Ionisation energy and minimum direct gap of films that contain calcium

We calculated the ionisation energy and minimum direct gap of 9 films that contain calcium with LDA, using SIESTA. The results are summarized in the table. The structures used here come from an earlier relaxation with PBE.

| crystal | crystal structure | film | ionisation energy (eV) | minimum direct gap (eV) |
|---|---|---|---|---|
| KCaCO3F(11-20) | P-6m2 | 5.2 Å | 5.71 | 4.184 |
| CaZrO3(100) | Pnma | 11.6 Å | 6.22 | 3.888 |
| CaIF(11-20) | P6_3/mmc | 11.0 Å | 5.68 | 3.746 |
| Sr3Ca2PbCl12(11-20) | – | 8 Å, Ca at the surface | 6.10 | 3.746 |
| CaCN2(11-20) | R-3m | 7.4 Å | 4.77 | 3.458 |
| CaHfPN(11-20) | R3m | 3.5 Å | 4.60 | 1.921 |
| CaSnO3(001) | Pnma | 5.6 Å | 5.38 | 1.802 |
| Ca4AsPI2(010) | C2/m | 10.9 Å | 3.53 | 1.176 |
| CaGaGeH(11-20) | P3m1 | 4.2 Å | 4.15 | 1.096 |

The largest minimum direct gap in the table belongs to KCaCO3F(11-20), at 4.184 eV, and the smallest to CaGaGeH(11-20), at 1.096 eV. Crystals with a higher ionisation energy tend to have a larger minimum direct gap as well. One exception is CaZrO3(100). Its ionisation energy of 6.22 eV is higher than the 5.71 eV of KCaCO3F(11-20), but its minimum direct gap, 3.888 eV, is smaller than that of KCaCO3F(11-20), 4.184 eV.